# Band gaps in a set of crystals of space group Pmm2

Using GPAW 26.7.0 at the LDA+SOC level, I obtained the band gaps for 8 crystals of space group Pmm2, as tabulated below. The structures used here had been relaxed beforehand with r2SCAN, a different method. The mean atomic mass is taken from the formula of each crystal and does not come from the computations.

| crystal | mean atomic mass (u) | band gap (eV) |
|---|---|---|
| Al3BAsP3 | 32 | 0.68 |
| Al3GaAsP3 | 40 | 1.25 |
| Al3InAsP3 | 45 | 1.24 |
| AlGa5As4P2 | 61 | 0.85 |
| AlInAsP | 62 | 0.84 |
| CuRuWMo | 111 | 0.00 |
| In12CuAg2Au | 116 | 0.00 |
| TaWAs2 | 129 | 0.00 |

The mean band gap is 0.97 eV for the 5 crystals that contain phosphorus and 0.00 eV for those that do not. A higher mean atomic mass mostly goes along with a smaller band gap in this set. An exception: Al3InAsP3 has a higher mean atomic mass than Al3BAsP3 (45 u against 32 u), yet its band gap of 1.24 eV is larger than the 0.68 eV of Al3BAsP3.